**Crystals that contain tellurium, with formation energy, Debye temperature, volume per atom and Young's modulus**

Below are 10 crystals that contain tellurium, each with its formation energy, Debye temperature, volume per atom and Young's modulus as calculated with PET-OMAD-S in UPET.

```
crystal            formation energy (eV/atom)  elastic Debye temperature (K)  volume per atom (Å³)  Young's modulus (GPa)
Pt2TeS (Fmmm)                           -0.18                            164                 22.13                   54.0
AlAgSiTe2Se2 (C2)                       -0.33                            215                 26.75                   48.5
Mg5TeSe3S (Cm)                          -1.19                            372                 20.78                   97.8
TiSn3TeSe3S4 (Cm)                       -0.54                            228                 24.40                   51.2
ZnHg3Te4 (P-43m)                        -0.19                            142                 32.85                   37.2
LiSbTe2 (R-3m)                          -0.44                            212                 27.31                   53.2
TlBiTeSe (R3m)                          -0.35                            154                 31.05                   45.4
Zn4Te3Se (R3m)                          -0.45                            230                 26.58                   62.3
AgBiTe2 (R-3m)                          -0.14                            161                 28.15                   48.6
KNaTe (P4/nmm)                          -0.98                            176                 34.15                   23.0
```

The formation energy ranges from -1.19 eV/atom for Mg5TeSe3S up to -0.14 eV/atom for AgBiTe2. Crystals with a higher formation energy mostly have a lower Debye temperature. TlBiTeSe and Pt2TeS are one counterexample. The formation energy of Pt2TeS (-0.18 eV/atom) is higher than that of TlBiTeSe (-0.35 eV/atom), but the Debye temperature of Pt2TeS (164 K) is higher than that of TlBiTeSe (154 K).